**Density and mean nearest-neighbour distance across crystals of space group Im-3m**

The numbers below are calculated, not measured. They give density and mean nearest-neighbour distance for 6 crystals of space group Im-3m, from CHGNet 0.3.0 runs in the chgnet package. The mean atomic mass only depends on the formula. It isn't one of the calculated values.

```
crystal  density (g/cm³)  mean atomic mass (u)  mean nearest-neighbour distance (Å)
WMo3O12             4.83                  41.5                               1.9238
W3MoO12             6.06                  52.5                               1.9277
MnGa4               6.24                  66.8                               2.4347
Fe5Co3              8.24                  57.0                               2.4616
Fe7Ni               8.07                  56.2                               2.4674
RuW7               18.02                 173.5                               2.7485
```

- Density and mean nearest-neighbour distance tend to go together. Where the density is higher, the mean nearest-neighbour distance is usually larger too.
- Compare Fe5Co3 with Fe7Ni. Fe5Co3 has a higher density (8.24 g/cm³ against 8.07 g/cm³). Its mean nearest-neighbour distance, though, is smaller: 2.4616 Å against 2.4674 Å.
- Of all these crystals, RuW7 has the largest mean nearest-neighbour distance and WMo3O12 the smallest. The values are 2.7485 Å and 1.9238 Å.